Listed below are 12 crystals of space group P4/mmm that contain selenium with their mean nearest-neighbour distance and formation energy, calculated in SevenNet at the SevenNet-0 level. Whether each of these crystals can be made is not settled by such calculations, and some of them exist only on paper.

| crystal | mean nearest-neighbour distance (Å) | formation energy (eV/atom) |
|---|---|---|
| CaCuSe2 | 2.60 | -0.87 |
| Ge2Sn2TeSe3 | 2.97 | -0.27 |
| Cd2Sn2TeSe3 | 2.97 | -0.42 |
| Cd2SeS | 2.82 | -0.48 |
| Sr2TiNbSe6 | 2.73 | -1.21 |
| Sn2Pb2TeSe3 | 3.12 | -0.45 |
| LuPb2AsSe6 | 2.75 | -0.40 |
| ZrHfSe4 | 2.84 | -1.16 |
| Zn2Sn2TeSe3 | 2.88 | -0.34 |
| CdPbSe2 | 3.00 | -0.49 |
| CdSnSe2 | 2.94 | -0.46 |
| SrEuSe2 | 3.12 | -2.07 |

No consistent trend connects the formation energy with the mean nearest-neighbour distance here. The formation energy ranges from -2.07 eV/atom for SrEuSe2 to -0.27 eV/atom for Ge2Sn2TeSe3. The 5 crystals that contain tin have a mean formation energy of -0.39 eV/atom, the others a mean of -0.95 eV/atom.